# Crystals that contain copper: density and volume per atom

Below are the density and volume per atom for 11 crystals that contain copper, calculated with PBEsol as implemented in VASP.

```
crystal     structure  density (g/cm³)  volume per atom (Å³)
LiCuI2         Pmn2_1              4.7                  28.7
Ba2CuO2F         R-3m              5.1                  21.0
ZnCuAgSnS4        I-4              4.8                  20.8
Zn2Cu3S5       I4/mmm              5.5                  14.6
Ni5Cu3Sn4        P3m1              9.5                  13.9
Al2NiCu           R3m              5.6                  13.1
CuRu2           P-3m1             11.3                  13.0
Cu2PdPtO4        P2/m              9.4                  10.9
NiCu             Pmma              9.4                  10.8
Ni3Cu            R-3m              9.4                  10.6
Cu3O4        I4_1/amd              5.9                  10.2
```

The density and the volume per atom broadly run against each other here: where the first is higher, the second is usually smaller. The trend breaks for Ni5Cu3Sn4 relative to Cu3O4, where a higher density (9.5 g/cm³ rather than 5.9 g/cm³) comes with a volume per atom that is larger, namely 13.9 Å³ rather than 10.2 Å³. Even with a larger volume per atom, Ni5Cu3Sn4 is denser than Cu3O4, because the atoms in Ni5Cu3Sn4 are heavier on average (79.91 u against 36.38 u). Density is mean atomic mass divided by volume per atom, so the mass difference is what decides it. CuRu2 has the highest density in the table at 11.3 g/cm³, while LiCuI2 has the lowest at 4.7 g/cm³.